This table holds band gap, elastic constant C11, Young's modulus and formation energy for 14 crystals that contain magnesium, all calculated in GPAW 26.7.0 at the LDA level. LDA tends to give band gaps below the measured values.

```
crystal,structure,band gap (eV),C11 (GPa),Young's modulus (GPa),formation energy (eV/atom)
CsRbMgSe2,P-4m2,1.3,37.99,29,-0.873
MgHg2Te3,P3m1,0.0,67.66,37,-0.382
MgHg2Te3,I-4m2,0.2,69.09,38,-0.379
BaMg2Bi2,P-3m1,0.7,71.77,60,-0.682
MgCdS2,P3m1,1.9,89.20,50,-1.106
MgZnSe2,P3m1,1.6,89.23,55,-0.933
MgZnSn,half-Heusler,0.0,92.40,72,-0.141
MgHgS2,P-4m2,1.1,95.78,47,-0.898
Mg2PI,R-3m,0.7,115.25,73,-0.931
MgZnAg2,Heusler,0.0,115.88,82,-0.184
Mg2SnS3,P-3m1,0.8,123.55,107,-1.188
MgCuPdSn,F-43m,0.0,134.36,88,-0.406
MgNiAs,half-Heusler,0.0,172.93,123,-0.465
SrMgO2,R-3m,3.5,190.02,165,-2.866
```

The highest Young's modulus in the table belongs to SrMgO2 (165 GPa), the lowest to CsRbMgSe2 (29 GPa). In most pairs of crystals, the one with the higher elastic constant C11 also has the higher Young's modulus. The tendency does not hold for MgHgS2 and BaMg2Bi2. Despite a higher elastic constant C11 (95.78 GPa against 71.77 GPa), MgHgS2 has a lower Young's modulus, 47 GPa against 60 GPa. Mean Young's modulus: 41 GPa for the 3 crystals that contain mercury, 82 GPa for the rest.